Calculated band gap and volume per atom of crystals of space group R3m

The following table contains the band gap and volume per atom of 8 crystals of space group R3m. These values were obtained by calculation with r2SCAN+D3(BJ), run in VASP.

```
crystal   band gap (eV)  volume per atom (Å³)
AlBPN             1.062                11.337
GaBPN             1.065                11.684
InBPN             0.316                13.758
InBAsP            0.000                18.082
TaNb3Se8          0.000                22.065
ScSbSe3           1.107                25.367
SiGeSn2           0.000                27.935
AgBiSe2           1.406                29.816
```

The series AlBPN 1.062 eV, GaBPN 1.065 eV, InBPN 0.316 eV differed only in one element, taken from successive rows of the same group, yet the band gap went up at some steps and down at others. The values did not reveal any clear connection between the volume per atom and the band gap.